## Sheets that contain hydrogen, calculated band gap, ionisation energy and electron affinity

The band gap, ionisation energy and electron affinity of 9 sheets that contain hydrogen were calculated with HSE06@PBE in GPAW and are listed below. The geometries used here come from a relaxation with PBE+D3(BJ).

| crystal | form | band gap (eV) | ionisation energy (eV) | electron affinity (eV) |
|---|---|---|---|---|
| MgH2O2 | 5 layers | 5.017 | 5.871 | 0.854 |
| AlHO2 | 3 layers | 6.085 | 7.052 | 0.967 |
| HC | 4 layers | 4.505 | 5.431 | 0.926 |
| H3OF | single layer | 9.200 | 10.624 | 1.424 |
| ZrP2H2O6 | single layer | 6.421 | 7.892 | 1.471 |
| CaH2O2 | 3 layers | 5.344 | 6.217 | 0.873 |
| CaHBr | 2 layers | 5.529 | 7.526 | 1.996 |
| CaCdH4O4 | 3 layers | 4.334 | 5.887 | 1.553 |
| SrH4O3 | single layer | 6.075 | 7.198 | 1.124 |

The ionisation energy is highest for H3OF (10.624 eV) and lowest for HC (5.431 eV). In most cases, the crystal with the higher ionisation energy also has the larger band gap. Counterexample: CaHBr and AlHO2. Ionisation energy: 7.526 eV and 7.052 eV. Band gap: 5.529 eV and 6.085 eV. So CaHBr has the higher ionisation energy and yet the smaller band gap.